This table reports the refractive index at 193 nm and minimum direct gap of 10 crystals that contain lithium, calculated with PBEsol using VASP 6.6.1.

| crystal | refractive index at 193 nm | minimum direct gap (eV) |
|---|---|---|
| Li3TaO4 (I-43m) | 2.0 | 4.372 |
| Li3NbO4 (I-43m) | 1.8 | 3.954 |
| LiO (P4_2/mnm) | 2.1 | 3.482 |
| Li8GeSnO8 (Amm2) | 2.1 | 3.207 |
| LiNbO3 (P4mm) | 1.2 | 2.604 |
| LiVO3 (R-3) | 2.7 | 2.595 |
| Li2AlGaSe4 (I-4) | 2.1 | 2.499 |
| LiAlO2 (R3m) | 2.2 | 2.000 |
| Li2TaBiO6 (R3) | 1.7 | 1.790 |
| Li3BiO4 (I-43m) | 2.1 | 1.199 |

No clear relation between the minimum direct gap and the refractive index at 193 nm is apparent in this table. The lowest refractive index at 193 nm is found for LiNbO3 (1.2), the highest refractive index at 193 nm for LiVO3 (2.7). Despite nearly equal minimum direct gap (2.604 eV for LiNbO3, 2.595 eV for LiVO3), these two crystals differ clearly in refractive index at 193 nm (1.2 and 2.7).